### Crystals of space group Fmm2 that contain silicon: lattice parameter b, lattice parameter c and formation energy

The table covers 9 crystals of space group Fmm2 that contain silicon. Its columns give the lattice parameter b, lattice parameter c and formation energy, computed with r2SCAN+SOC in the unnamed plane-wave code. The mean atomic mass is not a calculated result. It follows directly from the formula.

```
crystal      b (Å)  mean atomic mass (u)  c (Å)  formation energy (eV/atom)
V3MoSi2     8.1678                    51   8.14                       -0.44
V3WSi2      8.1795                    65   8.15                       -0.40
Ti3MoSi2    8.4323                    49   8.64                       -0.67
Ta3WSi2     8.5977                   130   8.64                       -0.49
Ta3MoSi2    8.6046                   116   8.65                       -0.54
Zr3WSi2     8.8641                    86   9.22                       -0.62
HfTa3Si2    8.8905                   130   8.77                       -0.65
ZrTa3Si2    8.9291                   115   8.79                       -0.64
ZrHfTa2Si2  9.1176                   115   8.79                       -0.71
```

On the whole, a crystal with a larger lattice parameter b has a lower formation energy. This is a tendency, not a law. Compare Zr3WSi2 and Ti3MoSi2. Zr3WSi2 has the larger lattice parameter b, 8.8641 Å against 8.4323 Å. But its formation energy, -0.62 eV/atom, is higher than the -0.67 eV/atom of Ti3MoSi2. For the 3 crystals that contain zirconium, the formation energy averages -0.66 eV/atom. For all the others it averages -0.53 eV/atom.